Computed band gaps for crystals that contain gallium

What follows are the calculated band gaps of 12 crystals that contain gallium. The method was HSE06@PBE, and the program was GPAW. These calculations start from structures relaxed with r2SCAN+D3(BJ). The calculations did not produce the mean atomic mass. It follows from the formula of each crystal.

| crystal | mean atomic mass (u) | band gap (eV) |
|---|---|---|
| GaB5N6 (P-62m) | 17 | 5.2 |
| Ga2TeS2 (I4_1md) | 66 | 2.9 |
| GaS (P6_3/mmc) | 51 | 2.3 |
| Ga4Se3S (Cm) | 68 | 1.9 |
| GaInS2 (P-3m1) | 62 | 1.9 |
| GaSe (P6_3mc) | 74 | 1.7 |
| Ga6Te4SeS (Cm) | 87 | 1.5 |
| GaIn3Se2S2 (P3m1) | 80 | 1.4 |
| Ga4TeSe3 (P2/m) | 80 | 1.4 |
| GaB4As2N3 (Cm) | 30 | 1.3 |
| AlGa2Tl3TeSe5 (Cm) | 109 | 0.9 |
| GaInTe2 (P3m1) | 110 | 0.8 |

Of all the crystals here, GaB5N6 has the largest band gap, at 5.2 eV. GaInTe2 has the smallest, at 0.8 eV. The band gap and the mean atomic mass mostly pull in opposite directions. A larger band gap usually comes with a lower mean atomic mass. The tendency does not hold for Ga4Se3S and GaB4As2N3. Of the two, Ga4Se3S has the larger band gap, at 1.9 eV compared with 1.3 eV. But its mean atomic mass of 68 u is higher than the 30 u of GaB4As2N3.